This table lists the volume per atom and band gap of 8 crystals of space group Fm-3m. All values were calculated with LAK in VASP.

| crystal | volume per atom (Å³) | band gap (eV) |
|---|---|---|
| Ba2YNbO6 | 15.7 | 3.5 |
| MgGe2TeO6 | 12.1 | 2.6 |
| Sr2TaGaO6 | 12.6 | 4.6 |
| Y6Al2N | 25.4 | 0.0 |
| Ba2ScNbO6 | 14.5 | 3.2 |
| TaW3 | 16.7 | 0.0 |
| Cs2ScAgCl6 | 29.3 | 3.9 |
| Ba2LaNbO6 | 17.0 | 3.6 |

Look at the band gap and volume per atom columns side by side. No clear trend appears in this set. In this table, 5 crystals contain oxygen. Their mean band gap is 3.5 eV. The remaining crystals average 1.3 eV.